# Table: density and volume per atom of crystals of space group P4/mmm

The following table covers 12 crystals of space group P4/mmm. It shows their calculated density and volume per atom, obtained with LDA in Quantum ESPRESSO 7.5. One column needs no calculation at all. The mean atomic mass comes straight from the chemical formula.

```
crystal     density (g/cm³)  volume per atom (Å³)  mean atomic mass (u)
ScTiN2                 5.08                 9.878                    30
La2PSe                 6.10                26.403                    97
ScPbS2                 6.27                20.948                    79
Ca2TaSnO6              6.29                12.570                    48
La2MnAlO6              7.12                10.623                    46
ScAlRh2                8.14                14.171                    69
NbPbNO2                8.89                12.937                    69
TaAlCo2               11.18                12.101                    81
ZnIn2AgPt4            15.80                15.547                   148
NbAu3                 17.13                16.571                   171
Pt3Ru                 19.92                14.304                   172
AuPt                  20.91                15.567                   196
```

The largest volume per atom in this set belongs to La2PSe, and the smallest volume per atom belongs to ScTiN2. Their values are 26.403 Å³ and 9.878 Å³. Sorting the rows by volume per atom reveals a pattern. Crystals whose volume per atom is larger tend to have a mean atomic mass that is higher, though not in every case. Not every pair fits. Compare ScPbS2 (volume per atom 20.948 Å³, mean atomic mass 79 u) with Pt3Ru (volume per atom 14.304 Å³, mean atomic mass 172 u). The volume per atom is larger for ScPbS2, and yet the mean atomic mass is lower. The 3 crystals that contain oxygen have a mean volume per atom of 12.043 Å³. For the rest, the mean is 16.166 Å³. Although ScAlRh2 and Pt3Ru agree closely in volume per atom (14.171 Å³ against 14.304 Å³), they differ clearly in mean atomic mass. The values are 69 u and 172 u.